# Crystals that contain caesium: volume per atom, density, effective electron mass and minimum direct gap

The table below lists the volume per atom, density, effective electron mass and minimum direct gap of 14 crystals that contain caesium, calculated with r2SCAN in GPAW.

```
crystal	structure	volume per atom (Å³)	density (g/cm³)	electron mass (mₑ)	minimum direct gap (eV)
Cs2NaYF6	Fm-3m	18.4	4.445	0.46	8.10
CsCaBr3	cubic perovskite	37.3	3.674	0.35	5.46
CsCdCl3	cubic perovskite	29.0	4.034	0.27	3.01
CsRbNaYCl6	F-43m	30.4	2.962	1.51	5.65
Cs2PdBr6	Fm-3m	34.7	4.531	0.61	0.89
Cs2TeCl6	Fm-3m	32.2	3.474	0.67	3.07
Cs2GeF6	Fm-3m	20.2	4.139	0.61	7.25
Cs2CdPbBr6	P4/mmm	38.1	4.643	0.32	2.39
Cs2Te3	Cmc2_1	46.7	4.610	0.43	0.90
Cs2PdF6	Fm-3m	20.3	4.419	3.28	2.83
Cs3IBr2	P-6m2	52.0	3.651	0.40	4.27
CsGeIBr2	P4/mmm	36.7	4.457	0.09	0.54
CsAu	CsCl type	39.3	6.963	0.26	1.84
CsGeI2Br	Pmmm	39.4	4.547	0.20	2.01
```

On the whole, the minimum direct gap is smaller where the density is higher. Cs2NaYF6 departs from this tendency: its density is higher than that of Cs2TeCl6 (4.445 g/cm³ against 3.474 g/cm³), yet its minimum direct gap is larger (8.10 eV against 3.07 eV). The same irregularity appears for Cs2CdPbBr6 relative to CsGeIBr2. Here Cs2CdPbBr6 has the higher density of the two, with 4.643 g/cm³ against 4.457 g/cm³, and yet its minimum direct gap is larger, amounting to 2.39 eV as against 0.54 eV for CsGeIBr2. With values of 4.445 g/cm³ and 4.457 g/cm³, Cs2NaYF6 and CsGeIBr2 are nearly alike in density, whereas their minimum direct gap of 8.10 eV and 0.54 eV sets them clearly apart. Among these crystals, the density is highest for CsAu (6.963 g/cm³) and lowest for CsRbNaYCl6 (2.962 g/cm³).